This table gives calculated values of the surface energy and mean nearest-neighbour distance for 7 films that contain tantalum, obtained with SevenNet-0 in SevenNet 0.13.0.

```
crystal        crystal structure    film  surface energy (J/m²)  mean nearest-neighbour distance (Å)
TaWMo(100)                  I4mm   9.5 Å                  3.439                               2.7019
Ta2VC3(010)                 C2/c   4.6 Å                  2.940                               2.1129
TaMoN(100)                P4/nmm   4.6 Å                  2.438                               2.0960
TaNbC2(10-10)              P-3m1  10.8 Å                  2.086                               2.2206
TaN(11-20)               WC type   5.9 Å                  2.065                               2.1148
TaW2N3(10-10)              P-62c   4.3 Å                  1.649                               2.0776
TaVC2(110)                P4/mmm   8.7 Å                  1.331                               2.0891
```

As a rule, a higher surface energy goes with a larger mean nearest-neighbour distance, though not in every case. The tendency does not hold for Ta2VC3(010) and TaNbC2(10-10). The surface energy of Ta2VC3(010), 2.940 J/m², is higher than that of TaNbC2(10-10), 2.086 J/m², but its mean nearest-neighbour distance, 2.1129 Å, is smaller than the 2.2206 Å of TaNbC2(10-10). No crystal in the table exceeds the mean nearest-neighbour distance of TaWMo(100), which is 2.7019 Å, and none falls below that of TaW2N3(10-10), which is 2.0776 Å.